For 8 crystals that contain tellurium, minimum direct gaps were computed using SCAN in VASP 6.6.1, and the results are collected below. All calculations start from structures relaxed with r2SCAN. The column for mean atomic mass is taken from the formula of each crystal.

```
crystal       structure  mean atomic mass (u)  minimum direct gap (eV)
WTeO6            P6/mmm                  50.9                    0.634
CdTe           wurtzite                 120.0                    0.974
Sn8Pb2Te5Se5         Cm                 119.8                    0.207
BaTeO3           P2_1/m                  62.6                    3.116
KAlTeS             Pmm2                  56.4                    0.698
MgTe           wurtzite                  76.0                    3.070
NaLaTe2            R-3m                 104.3                    2.507
In2TeS             Ima2                  97.3                    0.190
```

The mean atomic mass and the minimum direct gap do not follow each other in any clear way here.